Calculated band gaps of crystals of two elements

Consider the 14 crystals of two elements in the table below, whose band gaps have been obtained from r2SCAN+SOC calculations run in the unnamed code. The mean atomic mass in the table is not a result of the calculations but follows directly from the formula.

| crystal | structure | mean atomic mass (u) | band gap (eV) |
|---|---|---|---|
| ZrO2 | C2/m | 41.1 | 5.0 |
| LaBr3 | P6_3/m | 94.7 | 3.4 |
| SbAs | R3m | 98.3 | 0.0 |
| LiI | rock salt | 66.9 | 4.7 |
| NiBr2 | R-3m | 72.8 | 1.6 |
| InI | Cmcm | 120.9 | 1.5 |
| MgTe | rock salt | 76.0 | 0.7 |
| GeO2 | rutile | 34.9 | 2.6 |
| LaZn | CsCl type | 102.1 | 0.0 |
| K2Te | antifluorite | 68.6 | 2.4 |
| LaN | rock salt | 76.5 | 0.1 |
| RuAs2 | Pnnm | 83.6 | 0.6 |
| Ta3N5 | Cmcm | 76.6 | 1.6 |
| TeO2 | P4_12_12 | 53.2 | 3.4 |

There is a general tendency for the band gap to be smaller in crystals whose mean atomic mass is higher, even if not every pair follows it. One exception is LaBr3 compared with NiBr2. Its mean atomic mass of 94.7 u exceeds the 72.8 u of NiBr2, while its band gap of 3.4 eV is larger than the 1.6 eV of NiBr2. If we split the table, the 3 crystals that contain oxygen come to a mean band gap of 3.7 eV, and the remaining ones to 1.5 eV.